The table lists the density and mean nearest-neighbour distance of 7 crystals of space group P6_3/mmc that contain nitrogen, calculated with SevenNet-0 in SevenNet 0.13.0.

```json
[
  {"crystal": "Mg3N2", "density (g/cm³)": 2.60, "mean nearest-neighbour distance (Å)": 2.088},
  {"crystal": "CrN", "density (g/cm³)": 6.74, "mean nearest-neighbour distance (Å)": 2.022},
  {"crystal": "CrMoN2", "density (g/cm³)": 7.84, "mean nearest-neighbour distance (Å)": 2.094},
  {"crystal": "ZnMoN2", "density (g/cm³)": 8.12, "mean nearest-neighbour distance (Å)": 2.137},
  {"crystal": "MoN", "density (g/cm³)": 8.93, "mean nearest-neighbour distance (Å)": 2.181},
  {"crystal": "WMo2N", "density (g/cm³)": 12.21, "mean nearest-neighbour distance (Å)": 2.314},
  {"crystal": "WN", "density (g/cm³)": 15.87, "mean nearest-neighbour distance (Å)": 2.194}
]
```

The density ranges from 2.60 g/cm³ for Mg3N2 to 15.87 g/cm³ for WN. Crystals with a higher density tend to have a larger mean nearest-neighbour distance as well. One deviation is found for CrN and Mg3N2. The density is 6.74 g/cm³ for CrN and 2.60 g/cm³ for Mg3N2, while the mean nearest-neighbour distance is 2.022 Å and 2.088 Å, so the mean nearest-neighbour distance of CrN is smaller despite its higher density. For the series CrN 6.74 g/cm³, MoN 8.93 g/cm³, WN 15.87 g/cm³, where only one element changes down its group, the density is found to increase monotonically.